Computed formation energy, mean nearest-neighbour distance and band gap for crystals of space group P-4m2

This table holds formation energy, mean nearest-neighbour distance and band gap for 6 crystals of space group P-4m2. The calculations used PBE+D3 as implemented in Quantum ESPRESSO 7.5.

| crystal | formation energy (eV/atom) | mean nearest-neighbour distance (Å) | band gap (eV) |
|---|---|---|---|
| ZnCdTe2 | -0.398 | 2.70 | 0.9 |
| Cs2Sn2Br3Cl3 | -1.559 | 3.08 | 0.7 |
| RbInPbP2 | -0.076 | 2.93 | 0.0 |
| ZnPbTe2 | -0.236 | 2.80 | 0.3 |
| MgZnTe2 | -0.621 | 2.69 | 1.6 |
| RbCaInP2 | -0.594 | 2.87 | 0.9 |

Crystals with a larger band gap mostly have a smaller mean nearest-neighbour distance. Not all crystals follow this. Cs2Sn2Br3Cl3 has a larger band gap than RbInPbP2, 0.7 eV against 0.0 eV. Its mean nearest-neighbour distance, 3.08 Å, is still larger than the 2.93 Å of RbInPbP2. In band gap, RbInPbP2 sits at the bottom with 0.0 eV. MgZnTe2 sits at the top with 1.6 eV. These calculations do not show whether all of these crystals can be made. Some exist only on paper.